### Table of volume per atom and minimum direct gap for crystals that contain lead

We have now calculated the volume per atom and minimum direct gap for 16 crystals that contain lead, using r2SCAN in VASP 6.6.1, and the results are collected in the table. The mean atomic mass in the table follows from the formula alone, so no calculation was needed for it.

```
crystal               structure  mean atomic mass (u)  volume per atom (Å³)  minimum direct gap (eV)
Pb4Te3Se                   C2/m                   161                  33.4                    0.994
Pb3TeSe2                  P-3m1                   151                  31.0                    0.809
Cd2PbTe2Se                 Imm2                   128                  36.8                    1.423
RbPb2PBr2                 P-6m2                   115                  32.6                    0.562
Zn4Cd2SnPbTe8                Pm                   115                  32.7                    1.547
Zn2PbTe2Se                   Cm                   112                  30.8                    1.222
CsRbPb2Br6               P4/mmm                   111                  41.7                    2.035
Ge2PbSe3                  P-3m1                    98                  24.5                    0.170
HfPbS3         cubic perovskite                    96                  24.1                    1.269
Hf2SnPb3O9                   Cm                    83                  14.1                    3.516
CsPbF3                      R3c                    79                  22.0                    4.018
SrPb2TeO6                 Fm-3m                    73                  15.3                    2.647
PbZrO3                     Cmcm                    69                  14.2                    2.542
SrHfSnPbO6                 Pmmm                    69                  13.7                    4.000
CaZr2PbO6                P4/mmm                    53                  14.2                    3.376
K2PbF6                    Fm-3m                    44                  17.2                    4.200
```

- The volume per atom is largest for CsRbPb2Br6 and smallest for SrHfSnPbO6, with values of 41.7 Å³ and 13.7 Å³.
- As a rough rule here, the higher the mean atomic mass, the larger the volume per atom.
- Pb3TeSe2 and CsRbPb2Br6 go against this. The mean atomic mass of Pb3TeSe2 is higher (151 u versus 111 u), but its volume per atom, 31.0 Å³, is smaller than the 41.7 Å³ of CsRbPb2Br6.
- If we take only the 5 crystals that contain oxygen, their mean volume per atom is 14.3 Å³, while the rest of the table averages 29.7 Å³.